**Results for crystals of space group Pmc2_1: density and volume per atom**

This table gives the density and volume per atom of 16 crystals of space group Pmc2_1 as calculated with SevenNet-0 in SevenNet 0.13.0. The mean atomic mass is given for reference and is obtained from the formula alone.

| crystal | density (g/cm³) | volume per atom (Å³) | mean atomic mass (u) |
|---|---|---|---|
| TiRu2MoSi2 | 7.76 | 14.347 | 67.0 |
| Pt4Si3Ge | 12.19 | 15.959 | 117.2 |
| FeNiB2 | 7.17 | 7.886 | 34.0 |
| Mg3FeSi2O8 | 3.41 | 10.894 | 22.4 |
| HgCdTe2 | 6.42 | 36.724 | 142.1 |
| Cd2SeS | 4.97 | 28.042 | 84.0 |
| AlNi2As | 6.76 | 13.468 | 54.8 |
| HgSnH2O4 | 6.96 | 11.496 | 48.2 |
| NiPtSi2 | 9.38 | 13.720 | 77.5 |
| ZrTiO4 | 2.94 | 19.139 | 33.8 |
| InAlN2 | 5.38 | 13.115 | 42.5 |
| TaGaO4 | 6.95 | 12.527 | 52.4 |
| PtRuSiGe | 10.66 | 15.449 | 99.2 |
| Mg3CoSi2O8 | 3.48 | 10.764 | 22.6 |
| TaVGe4 | 8.86 | 16.319 | 87.1 |
| TiCo2MoSi2 | 6.83 | 12.873 | 53.0 |

The volume per atom and the mean atomic mass move mostly in the same direction: a larger volume per atom usually goes with a higher mean atomic mass. ZrTiO4 and AlNi2As go against this tendency: ZrTiO4 has the larger volume per atom (19.139 Å³ against 13.468 Å³), yet its mean atomic mass is lower, 33.8 u against 54.8 u. Likewise, the volume per atom of Cd2SeS is larger than that of Pt4Si3Ge, with 28.042 Å³ against 15.959 Å³, while the mean atomic mass of Cd2SeS is lower, at 84.0 u against 117.2 u. In the volume per atom column, the top value is found for HgCdTe2 and the bottom value for FeNiB2, 36.724 Å³ and 7.886 Å³ respectively.